This table summarises the distance to the site's neighbours and maximum atomic spin moment of 10 point defects in crystals that contain silicon. Each value comes from a HISS calculation run in the unnamed code.

```
crystal    crystal structure                      defect  mean distance to neighbours (Å)  max. spin moment of an atom (μB)
NiSi2               fluorite  Mn-doped, cell of 24 atoms                           2.4011                              4.16
FeCo2Si              Heusler  Sn-doped, cell of 32 atoms                           2.5246                              3.39
SiC                   P6_3mc   W-doped, cell of 32 atoms                           2.0174                              0.98
Si3N4                 P6_3/m  Pd-doped, cell of 42 atoms                           1.9587                              0.73
CdSiSnO5                C2/c  In-doped, cell of 32 atoms                           1.9975                              0.46
Mg2SiO4                P-3m1  Ga-doped, cell of 42 atoms                           1.8272                              0.31
SiS2                       –             4.17% Ga, sheet                           2.3964                              0.18
Y2Si2O7               P2_1/m  Sb-doped, cell of 44 atoms                           1.9320                              0.17
SiO2                    C2/c                    8.33% Br                           2.5530                              0.14
BeAg2SiS4                I-4  Sb-doped, cell of 40 atoms                           2.4727                              0.14
```

For Mn-doped NiSi2, the distance to the site's neighbours is 2.4011 Å and the maximum atomic spin moment 4.16 μB. For SiS2 with 4.17% Ga, the figures are 2.3964 Å and 0.18 μB, so a similar distance to the site's neighbours comes with a clearly different maximum atomic spin moment. The maximum atomic spin moment does not appear to follow the distance to the site's neighbours in any consistent way here. The 4 crystals that contain oxygen have a mean maximum atomic spin moment of 0.27 μB, compared with 1.60 μB for the rest.